Here we collect 16 crystals of space group Pnma that contain tin and list their maximum atomic spin moment and lattice parameter b. All values were calculated with PBE+U, using VASP. A word of caution: whether all of these crystals can be made is not something these calculations reveal. Some exist only on paper.

| crystal | max. spin moment of an atom (μB) | b (Å) |
|---|---|---|
| Rb2MnSnO3 | 4.48 | 6.381 |
| Cs2CoSnO3 | 2.58 | 6.367 |
| MnZnSnO4 | 4.62 | 6.347 |
| KNiSnO4 | 2.05 | 6.305 |
| MgCoSnO4 | 2.72 | 6.151 |
| KFeSnO4 | 4.21 | 6.030 |
| MnSnBO4 | 3.90 | 5.880 |
| GdRuSn | 6.94 | 4.800 |
| GdPdSn | 6.93 | 4.665 |
| GdMgSn | 7.06 | 4.558 |
| GdNiSn | 6.92 | 4.505 |
| EuNi2Sn3Pb | 6.73 | 4.491 |
| GdCoSn | 6.95 | 4.467 |
| EuAl2GeSn | 6.75 | 4.401 |
| Gd3NiSn2 | 7.01 | 4.361 |
| GdCo2Sn4 | 6.92 | 4.354 |

Here maximum atomic spin moment and lattice parameter b tend to go in opposite directions: where the maximum atomic spin moment is larger, the lattice parameter b is mostly smaller. A counterexample is GdMgSn, which has a larger maximum atomic spin moment than GdCo2Sn4 (7.06 μB against 6.92 μB) and still a lattice parameter b that is larger (4.558 Å against 4.354 Å).

GdRuSn and EuNi2Sn3Pb form another exception. GdRuSn has the larger maximum atomic spin moment (6.94 μB against 6.73 μB), yet its lattice parameter b is larger, with 4.800 Å compared with 4.491 Å for EuNi2Sn3Pb. Among the crystals that contain oxygen, of which there are 7, the maximum atomic spin moment averages 3.51 μB. The rest of the table averages 6.91 μB. The maximum atomic spin moment runs from 2.05 μB for KNiSnO4 up to 7.06 μB for GdMgSn.